The table lists the minimum direct gap, electron affinity and ionisation energy of 6 sheets that contain niobium, calculated with HSE06@PBE in GPAW. The calculations used structures that had previously been relaxed with PBEsol.

| crystal | minimum direct gap (eV) | electron affinity (eV) | ionisation energy (eV) |
|---|---|---|---|
| NaNbCl6 | 4.00 | 4.6 | 8.64 |
| RbNbCl6 | 3.80 | 4.8 | 8.57 |
| LiNbCl6 | 3.87 | 4.6 | 8.44 |
| NbAgCl6 | 3.16 | 4.7 | 7.69 |
| NbHgSeS2 | 2.33 | 4.2 | 6.48 |
| TaNbSe2S2I4 | 2.26 | 3.2 | 5.37 |

The largest electron affinity in the table belongs to RbNbCl6, at 4.8 eV, and the smallest electron affinity to TaNbSe2S2I4, at 3.2 eV. The electron affinity mostly increases with the ionisation energy, so a higher ionisation energy usually means a larger electron affinity. The tendency does not hold for NaNbCl6 and NbAgCl6. Although NaNbCl6 has a higher ionisation energy, 8.64 eV compared with 7.69 eV, its electron affinity of 4.6 eV is smaller than the 4.7 eV of NbAgCl6.